# Density of states near the Fermi level, Fermi velocity and mean nearest-neighbour distance of crystals that contain molybdenum

Below are 9 crystals that contain molybdenum. Their density of states near the Fermi level, Fermi velocity and mean nearest-neighbour distance were calculated with optB86b-vdW. The program was VASP. The mean atomic mass comes from the formula alone. No calculation was needed for it.

| crystal | structure | DOS within 0.2 eV of the Fermi level (states/eV per atom) | mean Fermi velocity (×10⁵ m/s) | mean nearest-neighbour distance (Å) | mean atomic mass (u) |
|---|---|---|---|---|---|
| TaWMo2 | P2/m | 0.413 | 7.47 | 2.7454 | 139 |
| TaMoC2 | P4/mmm | 0.469 | 6.75 | 2.2065 | 75 |
| AlMoN2 | P-3m1 | 0.292 | 6.12 | 2.0605 | 38 |
| NbMoN2 | P-3m1 | 0.412 | 5.87 | 2.1922 | 54 |
| TiMoN2 | P4/mmm | 0.590 | 5.29 | 2.1336 | 43 |
| AlMo | Cmme | 0.644 | 4.85 | 2.6702 | 61 |
| Pt3Mo | I4/mmm | 0.792 | 4.19 | 2.7504 | 170 |
| MnMo | CsCl type | 1.488 | 3.36 | 2.5717 | 75 |
| NiMoGe | I4mm | 0.641 | 2.58 | 2.5115 | 76 |

The mean atomic mass and the mean nearest-neighbour distance tend to rise together. There may be exceptions. The tendency does not hold for NiMoGe and AlMo. The mean atomic mass of NiMoGe is 76 u, that of AlMo is 61 u. The mean nearest-neighbour distance of NiMoGe is 2.5115 Å, that of AlMo is 2.6702 Å, so it is smaller for NiMoGe. No crystal in the table has a mean nearest-neighbour distance above that of Pt3Mo, which is 2.7504 Å. No crystal has one below that of AlMoN2, which is 2.0605 Å.